### The band gap and effective electron mass of crystals of three elements

Using GPAW 26.7.0 and the PW91 method, we computed the band gap and effective electron mass for 13 crystals of three elements, and the table gathers them in one place. The atomic positions and cell shapes come from an earlier relaxation with PBEsol, a different method from the one used for the values themselves.

| crystal | structure | band gap (eV) | electron mass (mₑ) |
|---|---|---|---|
| Al2SbAs | C222 | 1.15 | 0.2 |
| TaSbO5 | I4mm | 1.90 | 0.9 |
| Ge2SeS3 | C2 | 2.04 | 0.7 |
| Li2CuCl3 | P-3m1 | 2.12 | 0.4 |
| Ti2N2O | Cmc2_1 | 2.16 | 0.9 |
| CuScO2 | P6_3/mmc | 2.38 | 1.0 |
| Sc2AlN3 | Imm2 | 2.39 | 1.0 |
| AlGa2N3 | Imm2 | 2.59 | 0.2 |
| Zr3TiO8 | C222 | 3.00 | 0.8 |
| GaAlN2 | Pmn2_1 | 3.04 | 0.3 |
| Hf3TiO8 | C222 | 3.09 | 0.9 |
| Na2CO3 | C2/m | 4.16 | 0.6 |
| AlNO4 | P3_221 | 5.67 | 0.6 |

GaAlN2 and Hf3TiO8 are a near match in band gap (3.04 eV and 3.09 eV) but not in effective electron mass, which is 0.3 mₑ for GaAlN2 and 0.9 mₑ for Hf3TiO8. Knowing the band gap of a crystal here tells us little about its effective electron mass. The 7 crystals that contain oxygen have a mean effective electron mass of 0.8 mₑ, while the rest average 0.5 mₑ.